### Crystals that contain tantalum: transverse speed of sound, longitudinal speed of sound, formation energy and Young's modulus

Collected here are 18 crystals that contain tantalum together with their transverse speed of sound, longitudinal speed of sound, formation energy and Young's modulus, as calculated in SevenNet 0.13.0 with SevenNet-0+D3(BJ).

```
crystal,structure,transverse speed of sound (km/s),longitudinal speed of sound (km/s),formation energy (eV/atom),Young's modulus (GPa)
KLiTa2O6,Pmm2,3.531,6.451,-2.7335,211.06
ScTaSi2O8,I-4m2,4.245,8.055,-3.0290,255.03
Sr2ScTaO6,C2/m,2.739,5.855,-3.3422,127.65
TaNb5O15,P1,2.884,5.529,-2.5484,115.51
YTaO4,P2_1,3.141,5.815,-3.2670,196.61
ScTaO4,P2_1,3.476,6.367,-3.2567,228.48
TaPbSbO6,F-43m,2.742,5.763,-1.9464,163.80
SrTaSbO6,F-43m,4.008,7.087,-2.4487,265.31
La2YTaO7,Cmmm,3.147,5.785,-3.4154,172.83
NaLiTa2O6,Pmm2,3.391,6.410,-2.7049,194.88
TaNbGa2O8,Cm,3.122,6.477,-2.3943,154.49
TaCuO3,R-3c,2.626,5.851,-2.0280,165.28
TaNbN2,Imm2,3.665,6.872,-1.1100,405.74
SrTaNO2,P4mm,3.480,6.117,-2.4757,238.72
ScTaSiGeO8,I-4m2,3.894,7.592,-2.7228,230.27
TaNbGa2O8,P2,3.257,6.441,-2.4182,195.45
YScTaNbO8,P2,2.775,5.532,-3.2068,123.17
NaLiTa2O6,R3,3.146,5.436,-2.7471,176.01
```

At -1.1100 eV/atom, the formation energy of TaNbN2 is the highest in the table. At the other end stands La2YTaO7, whose formation energy of -3.4154 eV/atom is the lowest. For these crystals, there is no evident connection between the formation energy and the longitudinal speed of sound. A mean formation energy of -3.2964 eV/atom belongs to the 3 crystals that contain yttrium, and one of -2.5271 eV/atom to all the others. Whether each of these crystals can be made is not something these calculations can decide, and some of them have so far existed only on paper.